Net spin moment per atom and degree of spin polarisation near the Fermi level of crystals that contain bismuth

This table gives net spin moment per atom and degree of spin polarisation near the Fermi level for 9 crystals that contain bismuth, all values calculated with PBE in SIESTA. Structures had previously been relaxed with PBEsol.

```
crystal           structure  net moment per atom (μB)  degree of spin polarisation (%)
FeSnBi2O6                R3                      0.40                            100.0
ScFe2BiO6                R3                      0.60                            100.0
Sc2RuBiO6                R3                      0.10                             97.0
Al2RuBiO6                R3                      0.10                             93.9
Fe2RuBiO6                R3                      0.10                             90.9
SrVBi2               I4/mmm                      0.74                             62.7
BiFeO3     cubic perovskite                      0.58                             57.3
FeRuBi2O6            P4/mmm                      0.55                             48.5
TiAlBi2O6              Amm2                      0.05                             42.5
```

TiAlBi2O6 has the smallest net spin moment per atom (0.05 μB), and SrVBi2 the largest (0.74 μB). The net spin moment per atom of these crystals shows no clear dependence on their degree of spin polarisation near the Fermi level. The net spin moment per atom averages 0.21 μB among the 4 crystals that contain ruthenium and 0.47 μB among the rest.